Calculated elastic constant C44, elastic constant C33 and mean nearest-neighbour distance for crystals that contain indium

We calculated elastic constant C44, elastic constant C33 and mean nearest-neighbour distance for 11 crystals that contain indium. All values come from PBEsol calculations carried out in GPAW.

| crystal | structure | C44 (GPa) | C33 (GPa) | mean nearest-neighbour distance (Å) |
|---|---|---|---|---|
| CuInS2 | P-4m2 | 35 | 96.9 | 2.3386 |
| InAlSb2 | R3m | 22 | 92.1 | 2.6982 |
| In3SbAs2 | I-4m2 | 32 | 72.6 | 2.6737 |
| AlIn3Sb4 | P3m1 | 17 | 85.9 | 2.7550 |
| AlIn3N4 | P3m1 | 53 | 276.3 | 2.0499 |
| LuGaIn2 | P4/mmm | 36 | 100.7 | 3.0812 |
| LuIn2Si | P4/mmm | 36 | 103.8 | 2.9721 |
| InCu2Au | P-3m1 | 49 | 199.1 | 2.6746 |
| InAlSb2 | P3m1 | 22 | 92.6 | 2.7024 |
| Ga3InAs4 | P-4m2 | 46 | 97.0 | 2.4897 |
| ZrZn2In | P4/mmm | 73 | 164.8 | 2.9085 |

No clear connection between elastic constant C44 and mean nearest-neighbour distance can be seen among these crystals.